Below are 8 crystals of space group C2 that contain phosphorus with their volume per atom and shear modulus. The values come from PET-MAD-S 1.6+D3(BJ) calculations run in UPET. Unlike the other columns, the mean atomic mass needs no calculation. The formula fixes it.

| crystal | mean atomic mass (u) | volume per atom (Å³) | shear modulus (GPa) |
|---|---|---|---|
| Ga2In2Sb3P | 96 | 28.8 | 28 |
| AlIn3Sb2P2 | 85 | 28.2 | 26 |
| Ga2In2SbAs2P | 84 | 25.8 | 33 |
| AlIn7As2P6 | 73 | 25.3 | 31 |
| Ga3In2P5 | 59 | 21.9 | 42 |
| AlGa3In2P6 | 54 | 21.7 | 42 |
| TaNbP2 | 84 | 15.6 | 103 |
| Ta3NbP4 | 95 | 15.5 | 103 |

The 3 crystals that contain antimony have a mean shear modulus of 29 GPa. For the others, the mean is 64 GPa. As a rule here, the shear modulus is lower in crystals whose volume per atom is larger. Compare Ga2In2Sb3P with AlIn3Sb2P2. With 28.8 Å³ against 28.2 Å³, Ga2In2Sb3P has the larger volume per atom. Its shear modulus, however, is higher, at 28 GPa against 26 GPa.